**Change in volume per atom, gap between filled and empty levels and distance to the site's neighbours of tellurium-doped crystals**

The table contains 19 tellurium-doped crystals. For each crystal it shows the change in volume per atom, gap between filled and empty levels and distance to the site's neighbours, calculated with rev-vdW-DF2 in VASP.

```
crystal    crystal structure                      defect  change in volume (%)  gap between filled and empty levels (eV)  mean distance to neighbours (Å)
As5P                    Aem2  Te-doped, cell of 36 atoms                 0.739                                      0.00                             2.74
SbSI                    Pnma  Te-doped, cell of 24 atoms                −0.835                                      0.04                             3.02
InSe                P6_3/mmc  Te-doped, cell of 32 atoms                 0.486                                      0.12                             3.03
W3MoSe8                P-6m2  Te-doped, cell of 36 atoms                 1.038                                      0.79                             2.72
Hf2Se3S                   Pm  Te-doped, cell of 24 atoms                 1.802                                      0.28                             2.88
GeSnSe2               Pmn2_1  Te-doped, cell of 32 atoms                 1.358                                      0.42                             2.97
WMoSe3S                 P3m1  Te-doped, cell of 24 atoms                 1.631                                      0.68                             2.71
WSe2                P6_3/mmc  Te-doped, cell of 24 atoms                 3.784                                      0.00                             2.74
SnSe2              CdI2 type  Te-doped, cell of 27 atoms                 1.417                                      0.22                             2.92
Sn2SeS3                 P3m1  Te-doped, cell of 36 atoms                 1.955                                      0.55                             2.90
HgSe                  P3_221  Te-doped, cell of 24 atoms                 1.653                                      0.57                             2.72
InBr                    Cmcm  Te-doped, cell of 24 atoms                −2.425                                      0.00                             3.13
W3MoSe4S4               Pmm2  Te-doped, cell of 24 atoms                 1.670                                      0.65                             2.71
InI                     Cmcm  Te-doped, cell of 24 atoms                −3.369                                      0.00                             3.16
Mo2SeS3               P2_1/m  Te-doped, cell of 24 atoms                 2.046                                      0.70                             2.71
PtS2               CdI2 type  Te-doped, cell of 27 atoms                 3.256                                      0.13                             2.62
BiSI                    Pnma  Te-doped, cell of 24 atoms                −0.956                                      0.15                             3.14
ZrSe2              CdI2 type  Te-doped, cell of 27 atoms                 1.348                                      0.34                             2.79
BiSeI                   Pnma  Te-doped, cell of 24 atoms                −0.823                                      0.14                             3.15
```

Crystals with a larger change in volume per atom mostly have a smaller distance to the site's neighbours. This is a tendency, not a strict rule. The tendency does not hold for Te-doped Sn2SeS3 and Te-doped W3MoSe8. For Te-doped Sn2SeS3, the change in volume per atom is 1.955 % and the distance to the site's neighbours is 2.90 Å. For Te-doped W3MoSe8, they are 1.038 % and 2.72 Å. So Te-doped Sn2SeS3 has the larger change in volume per atom but the larger distance to the site's neighbours. Te-doped WSe2 has the largest change in volume per atom, 3.784 %. Te-doped InI has the smallest, −3.369 %. For the 3 crystals that contain indium, the mean change in volume per atom is −1.769 %, compared with 1.318 % for the others.